# Calculated band gaps of crystals that contain germanium

For this exercise, the band gaps of 11 crystals that contain germanium were calculated with LDA, using ABINIT, and collected in the table below. Before these calculations, the crystal structures had been relaxed with PBEsol. We obtained the mean atomic mass from the formula of each crystal, not from the calculations.

```
crystal     structure  band gap (eV)  mean atomic mass (u)
SiGeN2O          P2_1            3.8                    29
GeO2           P6_222            3.1                    35
HfGeO4       P2_12_12            3.0                    53
Ge2N2O         Cmc2_1            2.7                    38
Si5GeN8          R-3m            2.4                    23
ZnGeO2             Pm            1.7                    43
TiGeO4           Cmmm            1.2                    31
TiNiGe   half-Heusler            0.7                    60
Si9Ge             I-4            0.5                    33
Si7Ge            Amm2            0.4                    34
GeC         rock salt            0.0                    42
```

The largest band gap in the table belonged to SiGeN2O, at 3.8 eV, while GeC had the smallest band gap, at 0.0 eV. We found no clear connection between band gap and mean atomic mass among these crystals. The 6 crystals that contain oxygen had a mean band gap of 2.6 eV, against 0.8 eV for the rest.